Table of densities for crystals of space group P6/mmm that contain gold

I have now computed densities for 20 crystals of space group P6/mmm that contain gold with PBE, running VASP, and the results are collected in the following table. Unlike the other columns, the mean atomic mass needs no calculation beyond the formula.

| crystal | density (g/cm³) | mean atomic mass (u) |
|---|---|---|
| K5Au | 1.6 | 65.41 |
| Ca4Au | 3.2 | 71.46 |
| AuPbCl3 | 5.0 | 102.10 |
| AuSbAs4 | 5.0 | 103.07 |
| NaAu | 6.2 | 109.98 |
| Ta3Au2AsO13 | 6.3 | 64.19 |
| HoAuCl4 | 6.4 | 83.95 |
| Al2Au | 7.6 | 83.64 |
| RbAu2 | 8.3 | 159.80 |
| Au2TeS3 | 9.0 | 102.95 |
| Sc2AgAu3 | 10.0 | 131.45 |
| TaAu2Mo2 | 10.1 | 153.36 |
| Be2Au | 10.3 | 71.66 |
| Ta2AuP3 | 10.9 | 108.63 |
| Au2Br | 11.3 | 157.95 |
| Au2W3 | 12.3 | 189.09 |
| HfAu3Sb2 | 12.4 | 168.82 |
| CuAu | 12.6 | 130.26 |
| AuOs3 | 14.2 | 191.91 |
| Au2Os | 19.1 | 194.72 |

As far as I can see, the mean atomic mass tends to follow the density: where the density is higher, the mean atomic mass is usually higher too. I note an exception in Be2Au compared with NaAu: its density is higher (10.3 g/cm³ versus 6.2 g/cm³), while its mean atomic mass is lower (71.66 u versus 109.98 u). I find NaAu to be the less dense crystal despite its heavier atoms. Each atom takes up more room (29.58 Å³ for NaAu, 11.57 Å³ for Be2Au), and because density is the mean atomic mass divided by the volume per atom, the extra room outweighs the extra mass. TaAu2Mo2 and Be2Au have nearly the same density (10.1 g/cm³ and 10.3 g/cm³), yet their mean atomic mass differs clearly, at 153.36 u against 71.66 u. Of the crystals in the table, Au2Os has the highest density (19.1 g/cm³) and K5Au the lowest density (1.6 g/cm³).